Interlayer binding energy, band gap and density of states near the Fermi level of sheets that contain sulfur

This table gives interlayer binding energy, band gap and density of states near the Fermi level for 13 sheets that contain sulfur. They were computed in VASP 6.6.1 at the PBE+D3(BJ) level.

```json
[
  {"crystal": "MnS2", "form": "turned 180°, S over S", "binding energy of the two layers (J/m²)": 0.252, "band gap (eV)": 0.00, "DOS within 0.2 eV of the Fermi level (states/eV per atom)": 0.3},
  {"crystal": "NbSO", "form": "turned 180°, O over S", "binding energy of the two layers (J/m²)": 0.337, "band gap (eV)": 0.00, "DOS within 0.2 eV of the Fermi level (states/eV per atom)": 1.2},
  {"crystal": "TiS2", "form": "turned 180°, S over S", "binding energy of the two layers (J/m²)": 0.342, "band gap (eV)": 0.00, "DOS within 0.2 eV of the Fermi level (states/eV per atom)": 0.1},
  {"crystal": "HfTeS", "form": "turned 180°, S over S", "binding energy of the two layers (J/m²)": 0.379, "band gap (eV)": 0.00, "DOS within 0.2 eV of the Fermi level (states/eV per atom)": 0.2},
  {"crystal": "BeSiCS", "form": "turned 180°, S over S", "binding energy of the two layers (J/m²)": 0.386, "band gap (eV)": 0.00, "DOS within 0.2 eV of the Fermi level (states/eV per atom)": 0.1},
  {"crystal": "NbSeS", "form": "turned 180°, Se over S", "binding energy of the two layers (J/m²)": 0.387, "band gap (eV)": 0.00, "DOS within 0.2 eV of the Fermi level (states/eV per atom)": 0.9},
  {"crystal": "TiSeS", "form": "parallel, S over Ti", "binding energy of the two layers (J/m²)": 0.439, "band gap (eV)": 0.00, "DOS within 0.2 eV of the Fermi level (states/eV per atom)": 0.3},
  {"crystal": "TaS2", "form": "turned 180°, S over Ta", "binding energy of the two layers (J/m²)": 0.502, "band gap (eV)": 0.00, "DOS within 0.2 eV of the Fermi level (states/eV per atom)": 0.7},
  {"crystal": "NbS2", "form": "parallel, S over a hollow", "binding energy of the two layers (J/m²)": 0.524, "band gap (eV)": 0.00, "DOS within 0.2 eV of the Fermi level (states/eV per atom)": 0.8},
  {"crystal": "VS2", "form": "turned 180°, S over V", "binding energy of the two layers (J/m²)": 0.544, "band gap (eV)": 0.00, "DOS within 0.2 eV of the Fermi level (states/eV per atom)": 0.4},
  {"crystal": "TaSeS", "form": "parallel, Se over a hollow", "binding energy of the two layers (J/m²)": 0.549, "band gap (eV)": 0.00, "DOS within 0.2 eV of the Fermi level (states/eV per atom)": 0.8},
  {"crystal": "Pt2TeS", "form": "parallel, S over Te", "binding energy of the two layers (J/m²)": 0.575, "band gap (eV)": 0.00, "DOS within 0.2 eV of the Fermi level (states/eV per atom)": 0.5},
  {"crystal": "ZnAl2S4", "form": "parallel, S over a deeper S", "binding energy of the two layers (J/m²)": 0.697, "band gap (eV)": 0.00, "DOS within 0.2 eV of the Fermi level (states/eV per atom)": 0.1}
]
```

The highest interlayer binding energy in the table belongs to ZnAl2S4, at 0.697 J/m², and the lowest to MnS2, at 0.252 J/m². Here the density of states near the Fermi level shows no consistent relation to the interlayer binding energy.